**Crystals that contain aluminium: band gap and effective hole mass**

This brief covers 9 crystals that contain aluminium. The band gap and effective hole mass in the table come from my GLLB-SC calculations in GPAW. All calculations start from structures relaxed with PBEsol.

| crystal | structure | band gap (eV) | hole mass (mₑ) |
|---|---|---|---|
| AlBAs2 | P3m1 | 0.613 | 0.27 |
| Al4GaInSb6 | P3m1 | 0.669 | 0.19 |
| AlGaIn2N4 | Cm | 1.442 | 0.42 |
| GaAl3As4 | P-43m | 1.901 | 0.24 |
| AlInCdTe4 | I-4 | 2.021 | 0.28 |
| Al5GaP6 | Cm | 2.744 | 0.36 |
| Al4GaInP6 | C222 | 2.755 | 0.35 |
| AlP | zinc blende | 2.767 | 0.39 |
| AlGa2N3 | Cmc2_1 | 4.229 | 0.57 |

Crystals with a larger band gap mostly have a larger effective hole mass as well, though not in every case. Al4GaInP6 and AlGaIn2N4 do not fit the tendency. With 2.755 eV against 1.442 eV, Al4GaInP6 has the larger band gap, while its effective hole mass of 0.35 mₑ is smaller than the 0.42 mₑ of AlGaIn2N4. I find the largest effective hole mass for AlGa2N3 (0.57 mₑ) and the smallest for Al4GaInSb6 (0.19 mₑ).